To get a feel for how such data can be read, we start from a table of 9 cadmium interstitials. Their maximum shift of a host atom and gap between filled and empty levels were calculated with r2SCAN in VASP.

| crystal | crystal structure | defect | max. shift of a host atom (Å) | gap between filled and empty levels (eV) |
|---|---|---|---|---|
| Cd3HgSeS3 | P3m1 | Cd interstitial, cell of 33 atoms | 2.725 | 0.293 |
| Mg4ZnCdO6 | Cm | Cd interstitial, cell of 37 atoms | 2.091 | 1.283 |
| Mg2ZnCdO4 | Pm | Cd interstitial, cell of 33 atoms | 1.715 | 1.088 |
| Cd2SnO4 | Pbam | Cd interstitial, cell of 29 atoms | 0.339 | 0.000 |
| Al2CdSe4 | I-4 | Cd interstitial, cell of 36 atoms | 0.318 | 0.000 |
| Cd3Se2S | I-4m2 | Cd interstitial, cell of 31 atoms | 0.257 | 0.573 |
| Cd2AsP3 | C2 | Cd interstitial, cell of 25 atoms | 0.215 | 0.000 |
| Cd6TeSe3S2 | Pm | Cd interstitial, cell of 25 atoms | 0.202 | 0.000 |
| Cd2TeSe | P-4m2 | Cd interstitial, cell of 33 atoms | 0.126 | 0.000 |

As a rule of thumb for this table, a larger gap between filled and empty levels mostly comes with a larger maximum shift of a host atom, even if not every pair of crystals follows it. An exception can be found in the Cd interstitial in Mg2ZnCdO4 and the Cd interstitial in Cd3HgSeS3. With 1.088 eV, the Cd interstitial in Mg2ZnCdO4 has a larger gap between filled and empty levels than the Cd interstitial in Cd3HgSeS3 with 0.293 eV, yet its maximum shift of a host atom (1.715 Å) is smaller than the maximum shift of a host atom of the Cd interstitial in Cd3HgSeS3 (2.725 Å). Of all the crystals listed, the Cd interstitial in Cd3HgSeS3 has the largest maximum shift of a host atom (2.725 Å) and the Cd interstitial in Cd2TeSe the smallest (0.126 Å).